## Results: maximum atomic spin moments for crystals of two elements

I used VASP 6.6.1 with r2SCAN to calculate the maximum atomic spin moments of the 10 crystals of two elements in this table. I did not relax the structures with the method used for these numbers. They were relaxed with PBEsol first. Unlike the other columns, the mean atomic mass follows directly from the formula.

```
crystal   structure  max. spin moment of an atom (μB)  mean atomic mass (u)
FeAs      NiAs type                               1.6                 65.38
CoRh          P-6m2                               2.0                 80.92
CoW15         Pm-3m                               1.8                176.03
MnFe         P4/nmm                               2.5                 55.39
MnO          Cmc2_1                               4.3                 35.47
CoRh2      fluorite                               2.3                 88.25
CoIr          P-6m2                               1.9                125.58
Ni3Au    Cu3Au type                               0.7                 93.26
Zr3V          Fm-3m                               2.3                 81.15
MnS       NiAs type                               3.9                 43.50
```

On the whole, the maximum atomic spin moment is smaller where the mean atomic mass is higher. One pair that does not fit is CoRh2 (mean atomic mass 88.25 u, maximum atomic spin moment 2.3 μB) and FeAs (mean atomic mass 65.38 u, maximum atomic spin moment 1.6 μB). The mean atomic mass of CoRh2 is higher, and still its maximum atomic spin moment is larger. Averaged over the 3 crystals that contain manganese, the maximum atomic spin moment is 3.6 μB. For the rest it is 1.8 μB. MnO has the largest maximum atomic spin moment in the table, 4.3 μB, and Ni3Au has the smallest maximum atomic spin moment, 0.7 μB.